Table of crystals that contain aluminium with computed mean nearest-neighbour distance and formation energy

Here we have 10 crystals that contain aluminium. Their mean nearest-neighbour distance and formation energy were computed with SevenNet-l3i5, using SevenNet 0.13.0. The formula alone gives the mean atomic mass, so that column does not depend on the calculations.

```
crystal            mean atomic mass (u)  mean nearest-neighbour distance (Å)  formation energy (eV/atom)
ScAlMgO4 (R3m)                    22.89                               1.9441                       -3.10
BaAl2B2O7 (R32)                   27.08                               1.5750                       -2.85
Al4GaIn3O12 (R3)                  35.70                               1.9379                       -2.26
Al2RhRu (Pm)                      64.49                               2.5758                       -0.94
AlNi (R-3m)                       42.84                               2.5070                       -0.44
AlAuSe2 (I-42d)                   95.47                               2.5010                       -0.44
AlGaIn2N4 (Cm)                    47.80                               1.9916                       -0.40
TiAlCo8Mo2 (P3m1)                 61.52                               2.4350                       -0.20
InAlSb2 (P-4m2)                   96.33                               2.7491                       -0.14
MnAlCdCu (P4mm)                   64.47                               2.6220                       -0.06
```

The mean nearest-neighbour distance runs from 1.5750 Å for BaAl2B2O7 up to 2.7491 Å for InAlSb2. As a rule, crystals with a higher mean atomic mass here also have a larger mean nearest-neighbour distance, though not every pair follows it.

The tendency does not hold for AlAuSe2 compared with MnAlCdCu. Although the mean atomic mass of AlAuSe2 is higher, at 95.47 u against 64.47 u, its mean nearest-neighbour distance of 2.5010 Å is smaller than the 2.6220 Å of MnAlCdCu. A further counterexample: TiAlCo8Mo2 has a higher mean atomic mass than AlNi, 61.52 u compared with 42.84 u, and still its mean nearest-neighbour distance (2.4350 Å) is smaller than that of AlNi (2.5070 Å).